### Films with (110) faces: mean nearest-neighbour distance and surface energy

This entry gives mean nearest-neighbour distance and surface energy for 9 films with (110) faces. The values come from SevenNet-l3i5 calculations in SevenNet.

| crystal | crystal structure | film | mean nearest-neighbour distance (Å) | surface energy (J/m²) |
|---|---|---|---|---|
| Fe2CoCu(110) | Pmmm | 6.2 Å | 2.42 | 2.2 |
| Al2CuIr(110) | Cmme | 8.6 Å | 2.51 | 1.3 |
| LiMgPtSn(110) | F-43m | 6.8 Å | 2.75 | 0.6 |
| Fe3Si(110) | Fm-3m | 4.0 Å | 2.43 | 1.8 |
| NiPt(110) | P4/mmm | 11.5 Å | 2.62 | 2.0 |
| TiFe2Sn(110) | Heusler | 4.2 Å | 2.48 | 1.1 |
| MgCdS2(110) | P4/mmm | 13.3 Å | 2.64 | 0.3 |
| TiCo(110) | CsCl type | 6.3 Å | 2.51 | 1.4 |
| CoNi(110) | P4/mmm | 6.9 Å | 2.43 | 2.7 |

There is a tendency here. Crystals with a higher surface energy usually have a smaller mean nearest-neighbour distance. An example that breaks the trend is NiPt(110), whose surface energy of 2.0 J/m² is higher than the 1.1 J/m² of TiFe2Sn(110), but whose mean nearest-neighbour distance of 2.62 Å is larger than the 2.48 Å of TiFe2Sn(110).